Calculated values of effective electron mass and birefringence are given below for 6 crystals that contain carbon. All were obtained with LDA in Quantum ESPRESSO. Prior to these calculations, the structures had been relaxed with PBEsol.

\begin{tabular}{lrrr}
\hline
crystal & structure & electron mass (mₑ) & birefringence, extraordinary less ordinary index \\
\hline
SnC & zinc blende & 0.1 & 0.0000 \\
SiC & zinc blende & 0.3 & 0.0000 \\
GeC & zinc blende & 0.3 & 0.0000 \\
CO2 & P4\_12\_12 & 0.9 & 0.0060 \\
GeC5 & P3m1 & 0.5 & 0.0244 \\
NaCNO & R3m & 0.6 & 0.2656 \\
\hline
\end{tabular}

On the whole, the birefringence is higher where the effective electron mass is larger, although the tendency is not strict. The tendency does not hold for CO2 compared with GeC5. With effective electron mass values of 0.9 mₑ and 0.5 mₑ, their birefringences are 0.0060 and 0.0244, so the birefringence of CO2 is lower.